Computed volume per atom, elastic constant C11, elastic constant C12 and minimum optical phonon frequency for crystals of four elements

This table gives the volume per atom, elastic constant C11, elastic constant C12 and minimum optical phonon frequency of 13 crystals of four elements. All values were calculated with SevenNet-l3i5 using SevenNet.

| crystal | volume per atom (Å³) | C11 (GPa) | C12 (GPa) | min. optical phonon at Γ (cm⁻¹) |
|---|---|---|---|---|
| Cd2SiSnP4 (I-4) | 23.948 | 80 | 47 | 61.3 |
| LaTiAgO4 (I4mm) | 13.388 | 218 | 72 | 50.7 |
| Zr4Ti4Ag3Au (I4mm) | 19.397 | 162 | 74 | 37.7 |
| LaCeTa2Se2 (P4mm) | 26.099 | 97 | 78 | 28.3 |
| MoGeSnC (P3m1) | 18.718 | 116 | 79 | 32.9 |
| SnPbSO2 (P4/mmm) | 17.405 | 215 | 84 | -153.8 |
| ZrTaSiC (R3m) | 15.059 | 274 | 101 | 126.3 |
| KLaTi2O6 (Fm-3m) | 12.158 | 306 | 104 | -152.1 |
| TaRuPb2O6 (Fm-3m) | 13.212 | 323 | 104 | -91.2 |
| Na3Ta2NbO9 (P-3m1) | 12.721 | 314 | 108 | -107.5 |
| Y2AlGaO6 (P-6m2) | 12.452 | 232 | 115 | 104.6 |
| LaAl2BiO6 (Fm-3m) | 10.998 | 293 | 140 | -197.6 |
| Zr3Al3PdIr2 (P-62m) | 17.637 | 219 | 154 | 68.7 |

As a rule, though with some exceptions, I find a lower elastic constant C11 for crystals whose volume per atom is larger. The tendency does not hold for TaRuPb2O6 and LaAl2BiO6. The volume per atom of TaRuPb2O6 is larger (13.212 Å³, against 10.998 Å³ for LaAl2BiO6). Its elastic constant C11 is higher (323 GPa, against 293 GPa). The 7 crystals that contain oxygen have a mean volume per atom of 13.191 Å³, compared with 20.143 Å³ for the others. I obtain the largest volume per atom for LaCeTa2Se2, with 26.099 Å³, and the smallest for LaAl2BiO6, with 10.998 Å³. The volume per atom of LaTiAgO4 (13.388 Å³) is close to that of TaRuPb2O6 (13.212 Å³), whereas the elastic constant C11 is 218 GPa for LaTiAgO4 and 323 GPa for TaRuPb2O6. The phonon frequencies in this table include negative values, and these represent imaginary frequencies. I read each of them as a sign that the structure is not stable in this form.